For 11 point defects in crystals that contain cobalt, the table gives the maximum atomic spin moment and density of states near the Fermi level. These are calculated values, obtained with r2SCAN in the unnamed plane-wave code. We did not relax the structures with the same method: that step had already been done with PBEsol.

<table>
<tr><th>crystal</th><th>crystal structure</th><th>defect</th><th>max. spin moment of an atom (μB)</th><th>DOS within 0.4 eV of the Fermi level (states/eV per atom)</th></tr>
<tr><td>Co</td><td>hcp</td><td>4.17% Zn</td><td>1.9</td><td>0.8</td></tr>
<tr><td>Fe2CoNi2</td><td>I4/mmm</td><td>Ag-doped, cell of 25 atoms</td><td>2.9</td><td>0.8</td></tr>
<tr><td>CoNi3Si4</td><td>Pm</td><td>Co-on-Si antisite (site 1 of 4), cell of 32 atoms</td><td>1.9</td><td>0.3</td></tr>
<tr><td>Co4Cu3</td><td>P3m1</td><td>12.5% Ni</td><td>1.9</td><td>0.6</td></tr>
<tr><td>Mn2Co2N</td><td>Cmmm</td><td>O-doped, cell of 25 atoms</td><td>2.7</td><td>0.6</td></tr>
<tr><td>Co3Ru2Si5</td><td>P4/mmm</td><td>Si vacancy (site 1 of 3), cell of 39 atoms</td><td>1.0</td><td>0.3</td></tr>
<tr><td>Ga3Co2Ir</td><td>P4/mmm</td><td>Ir vacancy, cell of 23 atoms</td><td>0.8</td><td>0.4</td></tr>
<tr><td>CoIrSiGe</td><td>P2_1</td><td>Si vacancy, cell of 31 atoms</td><td>1.1</td><td>0.3</td></tr>
<tr><td>CoSe</td><td>NiAs type</td><td>Sb-doped, cell of 36 atoms</td><td>1.5</td><td>0.4</td></tr>
<tr><td>CoNiPt2</td><td>Cmmm</td><td>25% Fe</td><td>3.4</td><td>0.8</td></tr>
<tr><td>CoRh</td><td>WC type</td><td>Ni-doped, cell of 36 atoms</td><td>2.2</td><td>0.8</td></tr>
</table>

Of all the crystals in the table, CoNiPt2 with 25% Fe has the largest maximum atomic spin moment, 3.4 μB, and the Ir vacancy in Ga3Co2Ir the smallest, 0.8 μB. In most of the table, the maximum atomic spin moment grows with the density of states near the Fermi level, so that a higher density of states near the Fermi level tends to come with a larger maximum atomic spin moment. Co with 4.17% Zn and O-doped Mn2Co2N go against the tendency. Although the density of states near the Fermi level of Co with 4.17% Zn is higher (0.8 states/eV per atom versus 0.6 states/eV per atom), its maximum atomic spin moment is smaller than that of O-doped Mn2Co2N (1.9 μB versus 2.7 μB). Averaged over the 3 crystals that contain nickel, the maximum atomic spin moment is 2.7 μB, compared with 1.6 μB for the remaining crystals.